The table lists the density and Debye temperature of 10 crystals of space group Cc, all calculated with PET-OMat-S in UPET 0.3.1.

| crystal | density (g/cm³) | elastic Debye temperature (K) |
|---|---|---|
| Mg2VAlO6 | 3.1 | 576.3 |
| LiPSe2 | 3.7 | 235.1 |
| CdSnAsP | 5.0 | 250.0 |
| HfAu2S3 | 6.3 | 90.1 |
| In2AuSb3 | 6.4 | 81.1 |
| Nb3AsP2 | 6.9 | 490.5 |
| HfGe2N4 | 7.5 | 499.4 |
| TaNb3P4 | 7.5 | 501.0 |
| NbGaBi | 9.3 | 250.4 |
| RuWN2 | 12.2 | 393.9 |

No crystal in the table had a density above that of RuWN2, which was 12.2 g/cm³, or below that of Mg2VAlO6, which was 3.1 g/cm³. In this set of crystals, the density gave no clear indication of the Debye temperature.